### Crystals of space group P3m1 and their calculated mean nearest-neighbour distance, formation energy and density

For 11 crystals of space group P3m1 we calculated the mean nearest-neighbour distance, formation energy and density with PET-MAD-S 1.6 in UPET, and the table collects the results. We didn't compute the mean atomic mass. It is set by the formula of each crystal.

| crystal | mean nearest-neighbour distance (Å) | formation energy (eV/atom) | mean atomic mass (u) | density (g/cm³) |
|---|---|---|---|---|
| In3Cu | 2.8909 | 0.09 | 102 | 7.7 |
| Ga3In3AsP5 | 2.4364 | −0.40 | 65 | 4.6 |
| Al3B3PN5 | 1.7013 | −0.82 | 18 | 3.2 |
| TiTaAl2 | 2.8210 | −0.10 | 71 | 7.0 |
| Si2Ge | 2.3764 | 0.00 | 43 | 3.4 |
| Si9Ge2C | 2.2508 | 0.19 | 34 | 3.0 |
| HfTiNbN3 | 2.1732 | −1.69 | 60 | 9.3 |
| BaCd2TeC | 2.6113 | −0.10 | 100 | 6.4 |
| SrGaSiH | 2.1033 | −0.51 | 47 | 4.1 |
| MgZn3S4 | 2.3492 | −1.17 | 44 | 3.6 |
| Zn2Hg2SeS3 | 2.4421 | −0.56 | 88 | 6.2 |

- The density spans from 3.0 g/cm³ for Si9Ge2C up to 9.3 g/cm³ for HfTiNbN3.
- As a rough pattern, crystals with a higher mean atomic mass also tend to have a higher density, though not every pair follows it.
- Not every pair fits. For BaCd2TeC the mean atomic mass is 100 u and for HfTiNbN3 it is 60 u, so BaCd2TeC is ahead there. Its density, however, is lower: 6.4 g/cm³ for BaCd2TeC, 9.3 g/cm³ for HfTiNbN3.
- Compare the volumes per atom: 25.96 Å³ for BaCd2TeC and 10.70 Å³ for HfTiNbN3. The extra room in BaCd2TeC more than makes up for its heavier atoms, and because density is mean atomic mass over volume per atom, that explains why BaCd2TeC is less dense.
- If we split the table, the 3 crystals that contain silicon average 3.5 g/cm³ in density, and the others average 6.0 g/cm³.

One caution: from calculations like these we cannot tell whether all of these crystals can be made, and some of them exist only on paper.